Table of band gaps for crystals that contain gallium

We calculated the band gaps of 10 crystals that contain gallium with AM05. The calculations were run in SIESTA 5.4.2, and the results are collected in the table below. All structures were first relaxed with PBEsol. Only then were the listed properties calculated, with a different method. The mean atomic mass is given from the formula of each crystal. No calculation of the structure enters it.

```
crystal      structure  mean atomic mass (u)  band gap (eV)
Y2GaInO6         P-6m2                 45.83            2.3
Al2GaP2N          Imm2                 33.27            0.8
GaInSb2             Cm                107.02            0.0
Al3Ga3As2P4         Cm                 46.99            1.4
Sc3GaPb          Pm-3m                 82.36            0.0
AlGaIn2P4          I-4                 56.28            1.6
AlGa3In2P6        P3m1                 54.30            0.8
GaIn3Se4          I422                 91.26            0.0
YGaSn            P-62m                 92.45            0.0
AlGaIn2O6        P-3m1                 42.23            1.7
```

As a rule, crystals with a larger band gap have a lower mean atomic mass, though the tendency is not strict. Compare AlGaIn2P4 with Al2GaP2N: the band gap of AlGaIn2P4 is larger (1.6 eV against 0.8 eV), while its mean atomic mass is higher (56.28 u against 33.27 u). This runs against the tendency. With AM05, calculated band gaps tend to come out smaller than measured band gaps. The calculations say nothing about whether each of these crystals can actually be made, and some of them exist only on paper.